For this report, 10 crystals of three elements were studied. Their minimum direct gaps, as calculated with rSCAN in VASP 6.6.1, are shown in the table. For the relaxation of the crystal structures, HSE06 was used, a different method from the one behind these values. The mean atomic mass does not come from the calculations, since it is fixed by the chemical formula.

```
crystal	structure	mean atomic mass (u)	minimum direct gap (eV)
ZnSnAs2	I-42d	83.48	0.28
CdPbO3	R-3	73.52	0.38
TiPbS3	P4mm	70.25	0.91
Ru4Si3Ge	R3	70.15	0.36
BaSnO3	R-3	60.81	3.86
PbTiO3	P4mm	60.61	3.36
BaMoO4	I4_1/a	49.55	4.57
Zn2SnO4	Cmmm	44.78	1.44
InAsF6	R-3	37.97	4.36
InPF6	R-3	32.47	5.32
```

Among these crystals, the minimum direct gap is largest for InPF6 (5.32 eV) and smallest for ZnSnAs2 (0.28 eV). When the crystals are compared, those with a larger minimum direct gap usually show a lower mean atomic mass, though there may be exceptions. BaSnO3 departs from this tendency: its minimum direct gap is larger than that of Zn2SnO4 (3.86 eV against 1.44 eV), yet its mean atomic mass is higher (60.81 u against 44.78 u).